### Calculated values of maximum shift of a host atom, outward shift of the neighbours and defect formation energy for gold vacancies in crystals that contain gold

The following table reports calculated maximum shift of a host atom, outward shift of the neighbours and defect formation energy for 12 gold vacancies in crystals that contain gold, obtained with PBEsol in VASP.

\begin{tabular}{lrrrrr}
\hline
crystal & crystal structure & defect & max. shift of a host atom (Å) & mean outward shift of neighbours (Å) & defect formation energy (eV) \\
\hline
Nb3Au & Pm-3n & Au vacancy, cell of 31 atoms & 0.067 & -0.060 & 3.748 \\
BeAuSb & Cmc2\_1 & Au vacancy, cell of 23 atoms & 0.386 & -0.145 & 0.140 \\
Cu3Au & Cu3Au type & Au vacancy, cell of 31 atoms & 0.070 & -0.070 & 1.580 \\
AuPd & R-3m & Au vacancy, −0.5\% biaxial strain in the (0001) plane, cell of 31 atoms & 0.072 & -0.050 & 1.223 \\
Zr3Au & Pm-3n & Au vacancy, cell of 31 atoms & 0.033 & 0.033 & 2.740 \\
MgAuSb & I-4m2 & Au vacancy, −2\% biaxial strain in the (001) plane, cell of 23 atoms & 0.139 & -0.130 & 0.713 \\
AgAu2 & Immm & Au vacancy, cell of 26 atoms & 0.082 & -0.042 & 0.669 \\
Au5Sb & R32 & Au vacancy (next to 9 Au and 3 Sb), cell of 23 atoms & 0.285 & -0.067 & 0.166 \\
Ag2AuSn & P4/mmm & Au vacancy, cell of 31 atoms & 0.067 & -0.033 & 0.630 \\
Au3Pd & Cu3Au type & Au vacancy, cell of 31 atoms & 0.065 & -0.045 & 1.158 \\
MgAu & CsCl type & Au vacancy, cell of 31 atoms & 0.034 & -0.034 & 1.142 \\
AuSn2 & fluorite & Au vacancy, cell of 23 atoms & 0.152 & -0.152 & 0.264 \\
\hline
\end{tabular}

A larger outward shift of the neighbours is, for most of the crystals, accompanied by a smaller maximum shift of a host atom. For the Au vacancy in AgAu2 and the Au vacancy in Nb3Au the trend is reversed: the Au vacancy in AgAu2 has the larger outward shift of the neighbours of the two (-0.042 Å against -0.060 Å), while its maximum shift of a host atom is larger (0.082 Å against 0.067 Å). The outward shift of the neighbours ranges from -0.152 Å for the Au vacancy in AuSn2 to 0.033 Å for the Au vacancy in Zr3Au. The mean outward shift of the neighbours is -0.114 Å among the 3 crystals that contain antimony and -0.050 Å among the remaining ones.

Each defect is neutral, and its energy is stated for atoms exchanged with the pure elements.